Crystals of three elements compared by net spin moments per atom

We calculated the net spin moments per atom for 15 crystals of three elements, using PBE in SIESTA 5.4.2, and collected the results in the table that follows. We didn't calculate the mean atomic mass. You can read it off the chemical formula.

| crystal | structure | mean atomic mass (u) | net moment per atom (μB) |
|---|---|---|---|
| TiV3O8 | Imm2 | 27 | 0.25 |
| KVO2 | P4/mmm | 31 | 0.50 |
| BaTi3O6 | P4/mmm | 38 | 0.17 |
| YNiO3 | Pnma | 39 | 0.20 |
| Zr11VO24 | Pmm2 | 40 | 0.03 |
| Sr3Ru2O7 | I4/mmm | 48 | 0.32 |
| HfVO4 | I4_1md | 49 | 0.17 |
| TaMoO4 | P2_1/c | 57 | 0.49 |
| Fe2CoNi3 | C2 | 58 | 1.50 |
| FeCoNi | I4mm | 58 | 1.67 |
| Co3NiCu | Imm2 | 60 | 1.11 |
| TaMnN2 | P-6m2 | 66 | 0.60 |
| FeRu2Si | Heusler | 72 | 0.98 |
| CoIrMo6 | Pm-3 | 103 | 0.25 |
| CrMoSb4 | P2 | 106 | 0.00 |

FeCoNi comes out with the largest net spin moment per atom in the table, 1.67 μB, while CrMoSb4 has the smallest, 0.00 μB. In this table the net spin moment per atom and the mean atomic mass don't show any clear relation to each other. The 3 crystals that contain iron have a mean net spin moment per atom of 1.38 μB, while the others average 0.34 μB.